## Results for crystals that contain indium: band gaps

We calculated the band gaps of 7 crystals that contain indium. The calculations used RPBE+D3 and were run in PySCF. Before these calculations, the structures had been relaxed with PBEsol. Unlike the other columns, the mean atomic mass was not calculated. It is taken from the formula.

| crystal | structure | mean atomic mass (u) | band gap (eV) |
|---|---|---|---|
| In2AsP | P-4m2 | 83.88 | 0.217 |
| In2CS | R3m | 68.43 | 0.000 |
| InAlSb2 | R3m | 96.33 | 0.528 |
| InAlSb2 | P-4m2 | 96.33 | 0.626 |
| InAlSb2 | F-43m | 96.33 | 0.582 |
| In4AsP3 | Cm | 78.39 | 0.428 |
| InAlN2 | P3m1 | 42.45 | 1.093 |

InAlN2 has the largest band gap in the table, 1.093 eV. In2CS has the smallest, 0.000 eV. No clear link between the band gap and the mean atomic mass appears in these results. The mean band gap is 0.707 eV for the 4 crystals that contain aluminium, and 0.215 eV for the others. Band gaps from RPBE+D3 are usually smaller than measured ones.